### Table of elastic constant C11 and elastic constant C12 for crystals of two elements

For 6 crystals of two elements, the elastic constant C11 and elastic constant C12 were calculated with PET-OMAD-S, using UPET, and the results are collected in the following table. The mean atomic mass follows from the formula and is therefore not a calculated result.

| crystal | C11 (GPa) | mean atomic mass (u) | C12 (GPa) |
|---|---|---|---|
| WO2 (Pa-3) | 360.01 | 71.95 | 285.37 |
| Nb3Pt (Pm-3n) | 343.03 | 118.45 | 124.76 |
| AgF (rock salt) | 90.81 | 63.43 | 64.61 |
| SiSb2 (Pa-3) | 81.56 | 90.54 | 50.55 |
| Mg2Ag (P6_3/mmc) | 74.00 | 52.16 | 28.10 |
| InAg (CsCl type) | 54.35 | 111.34 | 69.34 |

A tendency can be seen in the table: a higher elastic constant C11 mostly comes with a higher elastic constant C12. An exception is SiSb2. Its elastic constant C11 of 81.56 GPa exceeds the 54.35 GPa of InAg, but its elastic constant C12, 50.55 GPa, is lower than that of InAg, 69.34 GPa. For the 3 crystals that contain silver, the elastic constant C11 averages 73.05 GPa, against 261.53 GPa for the other crystals.